GPAW 26.7.0 calculations with PBE provided the ionisation energy, electron affinity and mean nearest-neighbour distance of the 19 films that contain arsenic in the table.

| crystal | crystal structure | film | ionisation energy (eV) | electron affinity (eV) | mean nearest-neighbour distance (Å) |
|---|---|---|---|---|---|
| Mg2As2O7(110) | C2/m | 15.5 Å | 7.600 | 4.467 | 1.776 |
| Al4As3F3(010) | Cm | 4.0 Å | 5.918 | 3.564 | 2.044 |
| AlBAs2(11-20) | R3m | 5.5 Å | 4.308 | 3.847 | 2.100 |
| AlBSbAs(11-20) | R3m | 5.8 Å | 4.149 | 4.056 | 2.212 |
| AlInBAs3(11-20) | P3m1 | 7.9 Å | 5.037 | 4.216 | 2.305 |
| YZnAsO(100) | P4/nmm | 7.9 Å | 3.632 | 2.684 | 2.309 |
| NiSnAs2(11-20) | R3m | 6.0 Å | 4.513 | 4.464 | 2.361 |
| Al4InAs2P3(010) | Cm | 6.0 Å | 5.426 | 4.939 | 2.401 |
| ZnGeAs2(110) | I-42d | 6.1 Å | 5.015 | 4.843 | 2.441 |
| Al2In3As4P(010) | Cm | 4.2 Å | 5.372 | 3.611 | 2.458 |
| Na3AsS4(001) | P-42_1c | 18.0 Å | 5.912 | 4.260 | 2.458 |
| GaAlAs2(11-20) | P3m1 | 6.1 Å | 5.378 | 4.440 | 2.465 |
| Ga3In2As5(100) | Imm2 | 4.2 Å | 5.178 | 3.670 | 2.485 |
| Al2GaIn2As5(010) | Cm | 8.4 Å | 5.113 | 3.896 | 2.507 |
| Ga2InAs3(11-20) | P3m1 | 8.3 Å | 4.963 | 3.969 | 2.511 |
| AlInAs2(11-20) | R3m | 6.3 Å | 5.160 | 4.675 | 2.516 |
| Ga3SbAs2(010) | Imm2 | 12.6 Å | 4.598 | 4.027 | 2.526 |
| In2AsP(001) | P2_13 | 3.7 Å | 5.406 | 3.629 | 2.546 |
| LiMgAs(110) | half-Heusler | 11.0 Å | 4.577 | 3.187 | 2.640 |

Among the crystals listed, the electron affinity gives no clear indication of the ionisation energy. Mg2As2O7(110) and NiSnAs2(11-20) have nearly the same electron affinity (4.467 eV and 4.464 eV) but clearly different values of ionisation energy (7.600 eV and 4.513 eV). Al4InAs2P3(010) has the largest electron affinity in the table, 4.939 eV. The smallest value, 2.684 eV, belongs to YZnAsO(100).